Listed below are the band gaps of 6 crystals that contain aluminium, as calculated in the unnamed plane-wave code with HSE06. Structural relaxation had been carried out beforehand with PBEsol, and the resulting structures were used without further change. The mean atomic mass listed in the table is not a result of the calculations but follows directly from the chemical formula.

```
crystal               mean atomic mass (u)  band gap (eV)
Al2O3 (Pbcn)                            20            7.4
AlGa2N3 (Pm)                            35            3.7
YSc2Al2N5 (R-3m)                        30            1.5
Sc5AlN6 (C2/m)                          28            1.1
AlGa3Si4Pb4H4 (P3m1)                    74            0.0
Al3Ag5 (Cmmm)                           78            0.0
```

The mean atomic mass and the band gap tend to move in opposite directions: crystals with a higher mean atomic mass mostly show a smaller band gap. Compared with Sc5AlN6, AlGa2N3 has the higher mean atomic mass (35 u against 28 u) and nevertheless the larger band gap (3.7 eV against 1.1 eV), contrary to the tendency.